Table of density of states near the Fermi level and outward shift of the neighbours for point defects in crystals that contain nitrogen

For 15 point defects in crystals that contain nitrogen, the density of states near the Fermi level and outward shift of the neighbours were calculated with r2SCAN using VASP, and the results are collected in the following table.

| crystal | crystal structure | defect | DOS within 0.4 eV of the Fermi level (states/eV per atom) | mean outward shift of neighbours (Å) |
|---|---|---|---|---|
| Ta2NbN3 | Amm2 | Ta-on-Nb antisite, cell of 30 atoms | 0.059 | −0.01 |
| Hf4C3N | Pm-3m | C vacancy, cell of 31 atoms | 0.180 | 0.08 |
| HfTi3C2N2 | P4/mmm | Ti vacancy (next to 2 C and 4 N), cell of 31 atoms | 0.237 | 0.12 |
| ZrTi3C3N | R3m | C vacancy (site 1 of 3), cell of 31 atoms | 0.243 | 0.09 |
| HfTiCN | R3m | C-on-N antisite, cell of 28 atoms | 0.273 | −0.01 |
| Zr2HfTiN4 | R3m | Ti vacancy, cell of 31 atoms | 0.284 | 0.11 |
| Zr2Hf2TiN5 | C2/m | N vacancy (next to 2 Hf, 1 Ti and 3 Zr), cell of 29 atoms | 0.369 | 0.05 |
| WMo7N8 | Cm | Mo vacancy (site 5 of 5), cell of 31 atoms | 0.373 | 0.00 |
| ZrTiN2 | R-3m | Zr-on-Ti antisite, cell of 28 atoms | 0.386 | 0.05 |
| TiTaWN3 | P3m1 | N vacancy (next to 3 Ti and 3 W), cell of 23 atoms | 0.392 | 0.02 |
| Hf8N5 | P-4m2 | Hf vacancy (site 4 of 4), cell of 25 atoms | 0.448 | 0.03 |
| Nb2CN | Imm2 | C vacancy, cell of 31 atoms | 0.467 | 0.03 |
| TaNbCN | P3m1 | N-on-C antisite, cell of 36 atoms | 0.472 | 0.00 |
| ZrTiN | Pmn2_1 | Ti-on-Zr antisite, cell of 24 atoms | 0.492 | −0.08 |
| Ba3N | P6_3/mcm | N vacancy, cell of 23 atoms | 0.964 | 0.24 |

The values of outward shift of the neighbours span the interval between the Ti-on-Zr antisite in ZrTiN, at −0.08 Å, and the N vacancy in Ba3N, at 0.24 Å. Knowing the outward shift of the neighbours of a crystal in this table does not allow a reliable guess at its density of states near the Fermi level.